Point defects in crystals that contain sulfur: maximum shift of a host atom and defect formation energy

This record gives calculated maximum shift of a host atom and defect formation energy for 13 point defects in crystals that contain sulfur. The calculations were run in UPET with PET-OMAD-S.

| crystal | crystal structure | defect | max. shift of a host atom (Å) | defect formation energy (eV) |
|---|---|---|---|---|
| MgCdSeS | R3m | H interstitial, cell of 29 atoms | 0.7 | 1.2 |
| SiS2 | I-42d | Si interstitial, cell of 31 atoms | 1.0 | 2.9 |
| Sn3Pb3Te2SeS3 | Cm | S vacancy (site 1 of 2), cell of 35 atoms | 0.3 | 1.8 |
| W2SnSe2S4 | – | Sn-on-Se antisite (8-fold site), sheet, cell of 27 atoms | 0.4 | 1.7 |
| ReMoTe2S2 | Imm2 | S-on-Mo antisite, cell of 24 atoms | 0.2 | 3.2 |
| ZnCdSeS | Pmm2 | Zn-on-Cd antisite, +0.75% biaxial strain in the (100) plane, cell of 32 atoms | 0.2 | -0.2 |
| TaSnS2 | P6_3/mmc | S vacancy, cell of 31 atoms | 0.1 | 3.6 |
| Cu3AgAs4S4 | Pm | As vacancy (site 2 of 4), cell of 23 atoms | 0.6 | 1.3 |
| Pb7SeS6 | C2/m | S interstitial, cell of 29 atoms | 1.0 | 1.2 |
| Cd4SeS3 | P3m1 | S vacancy (site 3 of 3), cell of 31 atoms | 0.8 | 2.7 |
| Zn2SeS | R3m | S vacancy, cell of 27 atoms | 0.7 | 3.6 |
| Pb2SeS | P3m1 | Se-on-S antisite, cell of 36 atoms | 0.1 | 0.0 |
| SnPb5Se2S4 | C2/m | Sn-on-Se antisite, cell of 24 atoms | 0.3 | 2.1 |

The data showed no consistent trend between the defect formation energy and the maximum shift of a host atom. The mean maximum shift of a host atom was 0.3 Å among the 4 crystals that contain tin and 0.6 Å among the rest.

Each defect was neutral, and the pure elements served as the reservoir for exchanged atoms in the energies.